The following table gives the minimum direct gap, transverse speed of sound and elastic constant C33 of 12 crystals of space group R-3m, as calculated in the unnamed plane-wave code with PBEsol.

\begin{tabular}{lrrr}
\hline
crystal & minimum direct gap (eV) & transverse speed of sound (km/s) & C33 (GPa) \\
\hline
Cs4PdPt & 0.97 & 0.98 & 17 \\
Rb4PdPt & 1.02 & 1.16 & 19 \\
Na4HgAs2 & 0.70 & 1.69 & 56 \\
SnPb6Te7 & 0.51 & 1.86 & 66 \\
LiSbSe2 & 0.55 & 2.23 & 61 \\
RbBiO2 & 1.57 & 2.27 & 117 \\
KBiO2 & 1.67 & 2.43 & 111 \\
LiAsSe2 & 1.14 & 2.54 & 70 \\
GaIn3Cd2O8 & 1.04 & 2.65 & 220 \\
Sr3P2O8 & 5.76 & 3.21 & 198 \\
YSc2Al2N5 & 1.33 & 5.33 & 459 \\
Al4InN5 & 3.23 & 5.78 & 585 \\
\hline
\end{tabular}

The elastic constant C33 ranges from 17 GPa for Cs4PdPt to 585 GPa for Al4InN5. The elastic constant C33 and the transverse speed of sound mostly move in the same direction. A crystal with a higher elastic constant C33 usually also has a higher transverse speed of sound. One exception: RbBiO2 has a higher elastic constant C33 than LiAsSe2 (117 GPa against 70 GPa), while the transverse speed of sound of RbBiO2 is lower (2.27 km/s against 2.54 km/s).